### Computed maximum atomic spin moment and gap between filled and empty levels for point defects in crystals that contain oxygen

Here we collect maximum atomic spin moment and gap between filled and empty levels of 10 point defects in crystals that contain oxygen, each value calculated with HISS using the unnamed plane-wave code. Before these calculations, another method, r2SCAN, relaxes the crystal structures.

| crystal | crystal structure | defect | max. spin moment of an atom (μB) | gap between filled and empty levels (eV) |
|---|---|---|---|---|
| GeO2 | Pbcn | V-doped, cell of 24 atoms | 0.85 | 4.0 |
| BeO | wurtzite | H-doped, cell of 72 atoms | 0.07 | 2.7 |
| TiAl2O5 | Cmcm | Cd-doped, cell of 48 atoms | 0.29 | 1.3 |
| Ba2LaRuO6 | R-3 | F-doped, cell of 30 atoms | 2.02 | 1.1 |
| GeNi2O4 | spinel | Cr-doped, cell of 28 atoms | 3.29 | 0.3 |
| ZnGeO3 | Pnma | Ga-doped, cell of 40 atoms | 0.22 | 0.1 |
| Nb2Cu3O8 | P-1 | W-doped, cell of 26 atoms | 0.79 | 0.0 |
| Li6PBrO5 | F-43m | P vacancy, cell of 51 atoms | 1.19 | 0.0 |
| Ba4Zr3O10 | I4/mmm | Cs-doped, cell of 34 atoms | 0.48 | 0.0 |
| CaCl2O4 | – | Ca vacancy, sheet, cell of 27 atoms | 0.08 | 0.0 |

For this set, knowing the maximum atomic spin moment tells us little about the gap between filled and empty levels. Among these crystals, Cr-doped GeNi2O4 shows the largest maximum atomic spin moment (3.29 μB), while H-doped BeO shows the smallest (0.07 μB).